Table of phonon-limited electron mobility at 300 K, minimum direct gap and bulk modulus for a set of crystals that contain hydrogen

For 8 crystals that contain hydrogen, the phonon-limited electron mobility at 300 K, minimum direct gap and bulk modulus have been calculated with PBEsol, using Quantum ESPRESSO 7.5. The results are collected in the table below. The mobility also draws on other calculations: HSE06 bands from VASP, and GGA electron–phonon couplings from Quantum ESPRESSO.

```json
[
  {"crystal": "Sr2HN", "structure": "R-3m", "electron mobility at 300 K (cm²/(V s))": 64, "minimum direct gap (eV)": 1.782, "bulk modulus (GPa)": 44.36},
  {"crystal": "Ca2HN", "structure": "R-3m", "electron mobility at 300 K (cm²/(V s))": 90, "minimum direct gap (eV)": 1.957, "bulk modulus (GPa)": 55.53},
  {"crystal": "MgH2", "structure": "rutile", "electron mobility at 300 K (cm²/(V s))": 169, "minimum direct gap (eV)": 4.400, "bulk modulus (GPa)": 51.67},
  {"crystal": "GaHO2", "structure": "Pmn2_1", "electron mobility at 300 K (cm²/(V s))": 181, "minimum direct gap (eV)": 3.450, "bulk modulus (GPa)": 163.37},
  {"crystal": "SrGaGeH", "structure": "P3m1", "electron mobility at 300 K (cm²/(V s))": 219, "minimum direct gap (eV)": 0.432, "bulk modulus (GPa)": 52.45},
  {"crystal": "SrGaSiH", "structure": "P3m1", "electron mobility at 300 K (cm²/(V s))": 255, "minimum direct gap (eV)": 1.142, "bulk modulus (GPa)": 55.93},
  {"crystal": "YHSe", "structure": "P-6m2", "electron mobility at 300 K (cm²/(V s))": 382, "minimum direct gap (eV)": 1.761, "bulk modulus (GPa)": 90.63},
  {"crystal": "KMgH3", "structure": "cubic perovskite", "electron mobility at 300 K (cm²/(V s))": 885, "minimum direct gap (eV)": 4.579, "bulk modulus (GPa)": 37.07}
]
```

At the upper end of the range, KMgH3 reaches a phonon-limited electron mobility at 300 K of 885 cm²/(V s). At the lower end stands Sr2HN, with 64 cm²/(V s). The data do not show any evident connection between the phonon-limited electron mobility at 300 K and the bulk modulus.